## Work function, surface energy and mean nearest-neighbour distance calculated for films with (100) faces

We calculated the work function, surface energy and mean nearest-neighbour distance of 10 films with (100) faces with PBE, using VASP 6.6.1, and collect the results in the table below.

| crystal | crystal structure | film | work function (eV) | surface energy (J/m²) | mean nearest-neighbour distance (Å) |
|---|---|---|---|---|---|
| WSi2(100) | I4/mmm | 4.8 Å | 4.98 | 2.6 | 2.56 |
| TiNiSi(100) | P4/nmm | 5.4 Å | 4.19 | 2.3 | 2.39 |
| NiRuSi2(100) | P2_1 | 9.2 Å | 4.37 | 1.8 | 2.37 |
| AlCu5(100) | C2/m | 19.0 Å | 4.85 | 1.4 | 2.56 |
| GaBP2(100) | P-4m2 | 8.8 Å | 4.77 | 0.9 | 2.11 |
| CaAg2P2(100) | I4/mmm | 8.4 Å | 3.65 | 0.7 | 2.55 |
| ScAuGe(100) | P4/nmm | 9.5 Å | 3.77 | 0.7 | 2.72 |
| Pb5SeS4(100) | Immm | 6.4 Å | 4.33 | 0.5 | 2.92 |
| InBi(100) | P4/nmm | 7.4 Å | 3.98 | 0.4 | 3.25 |
| Sn(100) | I4_1/amd | 5.9 Å | 3.90 | 0.3 | 2.97 |

Of all entries, the mean nearest-neighbour distance is largest for InBi(100), at 3.25 Å, and smallest for GaBP2(100), at 2.11 Å. The mean nearest-neighbour distance and the surface energy are inversely correlated: where the mean nearest-neighbour distance is larger, the surface energy is usually lower. This trend is not without exceptions. WSi2(100) has a larger mean nearest-neighbour distance than GaBP2(100) (2.56 Å against 2.11 Å), yet its surface energy is higher (2.6 J/m² against 0.9 J/m²). WSi2(100) and CaAg2P2(100) have nearly the same mean nearest-neighbour distance (2.56 Å and 2.55 Å) but clearly different values of the surface energy (2.6 J/m² and 0.7 J/m²).